## The maximum gap near the Fermi level and maximum atomic spin moment of point defects in crystals that contain magnesium

For 17 point defects in crystals that contain magnesium, the table shows the maximum gap near the Fermi level and maximum atomic spin moment. These were obtained from PBE calculations in Quantum ESPRESSO 7.5.

| crystal | crystal structure | defect | max. gap near the Fermi level (eV) | max. spin moment of an atom (μB) |
|---|---|---|---|---|
| Mg3ZnO4 | P2_1/m | N-doped, cell of 32 atoms | 2.396 | 0.46 |
| Mg2Zn2CdO5 | R3m | 16.7% Mn | 0.422 | 3.72 |
| MgGe2O5 | Pc | N-doped, cell of 32 atoms | 0.941 | 0.57 |
| MgI2 | – | Te-doped, sheet, cell of 36 atoms | 3.060 | 0.36 |
| Mg2SnO4 | Imma | Cu-doped, cell of 28 atoms | 1.387 | 0.60 |
| Mg4Si3SnN8 | C2 | Al-doped, cell of 32 atoms | 2.655 | 0.08 |
| BaSrMgWO6 | F-43m | Sr-on-W antisite, cell of 40 atoms | 2.180 | 0.48 |
| MgZnW2O8 | P2 | Ta-doped, cell of 24 atoms | 3.072 | 0.11 |
| MgF2 | P4_2/mnm | S-doped, +1.5% biaxial strain in the (001) plane, cell of 24 atoms | 3.507 | 0.50 |
| MgScGaO4 | R3m | Mg-on-Ga antisite, cell of 28 atoms | 3.259 | 0.24 |
| MgZn3O4 | Amm2 | Mn-doped, cell of 32 atoms | 0.573 | 3.84 |
| MgZnCl4 | – | 25% Cu, sheet | 3.321 | 0.53 |
| MgZnO2 | R3m | 25% Li, +0.8% biaxial strain in the (0001) plane | 1.814 | 0.24 |
| CaMgF4 | Cmmm | Ag-doped, cell of 24 atoms | 4.115 | 0.55 |
| MgSeO | R3 | N-doped, cell of 24 atoms | 0.928 | 0.19 |
| MgZn4O5 | R-3m | Zn vacancy (site 1 of 2), cell of 39 atoms | 1.334 | 0.19 |
| Mg2GeSnO6 | R3 | In-doped, cell of 40 atoms | 2.347 | 0.14 |

No clear link between the maximum gap near the Fermi level and the maximum atomic spin moment can be seen here. The maximum atomic spin moment is largest for Mn-doped MgZn3O4, with 3.84 μB. It is smallest for Al-doped Mg4Si3SnN8, with 0.08 μB.